## Calculated lattice parameter c and band gap, crystals of space group R-3

Here we collect lattice parameter c and band gap of 10 crystals of space group R-3, each value calculated with TM using VASP.

```
crystal,c (Å),band gap (eV)
CaPbO3,15.3332,1.5
CaGeO3,15.1598,3.9
La2MgHfO6,13.7251,4.5
La2MgGeO6,13.3300,4.4
CaSnO3,15.2756,3.1
La2MgSiO6,13.1365,3.8
Ni5AuSn6,15.2282,0.0
La2MgTiO6,13.4472,3.3
CaTiO3,14.9987,3.7
KTaO3,17.6401,4.7
```

The band gap spans from 0.0 eV for Ni5AuSn6 to 4.7 eV for KTaO3. The lattice parameter c does not follow the band gap in any clear way here. Replacing one element by the next heavier member of its group lowers the band gap each time: CaGeO3 3.9 eV, CaSnO3 3.1 eV, CaPbO3 1.5 eV.